# Crystals of space group P-3m1, density and mean nearest-neighbour distance

Computed with PET-OMAD-S (UPET): density and mean nearest-neighbour distance for 20 crystals of space group P-3m1. Mean atomic masses are from the formulas, not from the runs.

| crystal | mean atomic mass (u) | density (g/cm³) | mean nearest-neighbour distance (Å) |
|---|---|---|---|
| Pb3Te2Se | 159.3 | 8.338 | 3.14 |
| Hg3Te2Se | 156.0 | 10.119 | 2.92 |
| BaGa2Au3 | 144.6 | 11.062 | 2.79 |
| SnPb2Te2S | 136.7 | 7.576 | 3.05 |
| GeSn2Te2Se | 107.4 | 6.460 | 2.97 |
| Sc3NiPt2 | 97.3 | 9.676 | 2.74 |
| In3Ni2 | 92.4 | 8.834 | 2.61 |
| GaIn2As3 | 87.4 | 6.829 | 2.73 |
| Ge3Sn | 84.1 | 5.449 | 2.50 |
| ZrW2N3 | 83.5 | 13.212 | 2.15 |
| ZrTa2C3 | 81.5 | 11.832 | 2.24 |
| ZrHf2C2N | 81.0 | 11.093 | 2.27 |
| HfTaVC3 | 74.4 | 11.668 | 2.17 |
| AlIn2Ni3 | 72.1 | 8.600 | 2.57 |
| GaIn2P3 | 65.4 | 5.707 | 2.63 |
| GaIn2N3 | 56.9 | 8.192 | 2.23 |
| Zr2CN | 52.1 | 7.069 | 2.30 |
| Ni2Si3 | 40.3 | 5.408 | 2.32 |
| Sr3ZrTi2O9 | 39.6 | 5.260 | 2.11 |
| Al2GaN3 | 27.6 | 5.290 | 2.04 |

Where the mean atomic mass is higher, the mean nearest-neighbour distance is mostly larger as well. One exception is ZrW2N3. Its mean atomic mass is higher than that of Ni2Si3 (83.5 u vs 40.3 u), but its mean nearest-neighbour distance is smaller (2.15 Å vs 2.32 Å). The mean nearest-neighbour distance ranges from 2.04 Å for Al2GaN3 to 3.14 Å for Pb3Te2Se.